# Change in volume per atom, substitution energy and density of states near the Fermi level calculated for point defects in crystals that contain lanthanum

The table below gives change in volume per atom, substitution energy and density of states near the Fermi level for 8 point defects in crystals that contain lanthanum. All values were obtained from PBEsol calculations carried out in the unnamed plane-wave code.

```
crystal	crystal structure	defect	change in volume (%)	substitution energy (eV)	DOS within 0.4 eV of the Fermi level (states/eV per atom)
Ba4LaRu3O12	C2/m	Fe-doped, cell of 40 atoms	-0.56	-0.83	0.40
LaMnSi2	Cmcm	Gd-doped, −1% biaxial strain in the (010) plane, cell of 32 atoms	-0.57	-0.17	0.51
La2MgZn3Al4	P-4m2	Ga-doped, cell of 30 atoms	-0.10	-0.11	0.34
LaCd2Ru2B	P4/mmm	Ag-doped, cell of 24 atoms	1.09	0.26	0.55
LaRhSi	P2_13	Ge-doped, cell of 24 atoms	0.55	0.29	0.47
LaAlNi4	P-6m2	In-doped, cell of 36 atoms	1.47	1.07	0.68
La2Zn17	R-3m	Hf-doped, cell of 38 atoms	-2.54	1.76	0.25
LaAu	Cmcm	Li-doped, −0.5% biaxial strain in the (001) plane, cell of 24 atoms	0.44	1.83	0.89
```

The values of the change in volume per atom span a range between Hf-doped La2Zn17, at -2.54 %, and In-doped LaAlNi4, at 1.47 %. A higher density of states near the Fermi level is mostly accompanied by a larger change in volume per atom in this set, though not in every case. Gd-doped LaMnSi2 runs against this trend. Its density of states near the Fermi level is higher than that of Ga-doped La2MgZn3Al4 (0.51 states/eV per atom against 0.34 states/eV per atom), yet its change in volume per atom is smaller (-0.57 % against -0.10 %).